This table gives the mean nearest-neighbour distance and minimum direct gap of 8 films that contain germanium. All values were calculated with LDA using CP2K.

<table>
<tr><th>crystal</th><th>crystal structure</th><th>film</th><th>mean nearest-neighbour distance (Å)</th><th>minimum direct gap (eV)</th></tr>
<tr><td>Sc2GeTe2Se2(100)</td><td>Imm2</td><td>8.3 Å</td><td>2.63</td><td>0.51</td></tr>
<tr><td>Ge3N4(0001)</td><td>P6_3/m</td><td>4.6 Å</td><td>1.76</td><td>0.58</td></tr>
<tr><td>GeSnTeSe(11-20)</td><td>R3m</td><td>6.3 Å</td><td>2.62</td><td>0.60</td></tr>
<tr><td>GePbTe2(100)</td><td>–</td><td>12 Å, Pb at the surface</td><td>2.88</td><td>0.67</td></tr>
<tr><td>Ge2SnTe2Se(11-20)</td><td>P3m1</td><td>4.2 Å</td><td>2.69</td><td>0.77</td></tr>
<tr><td>GeTe(11-20)</td><td>–</td><td>8 Å, Ge at the surface</td><td>2.76</td><td>0.85</td></tr>
<tr><td>Ge3TeSeS(010)</td><td>Cm</td><td>5.9 Å</td><td>2.46</td><td>0.88</td></tr>
<tr><td>Sc2GeS4(100)</td><td>I-4m2</td><td>5.2 Å</td><td>2.41</td><td>1.67</td></tr>
</table>

GePbTe2(100) has the largest mean nearest-neighbour distance in the table, at 2.88 Å, while the smallest mean nearest-neighbour distance, 1.76 Å, belongs to Ge3N4(0001). I could not identify a clear trend linking the mean nearest-neighbour distances to the minimum direct gaps in this set.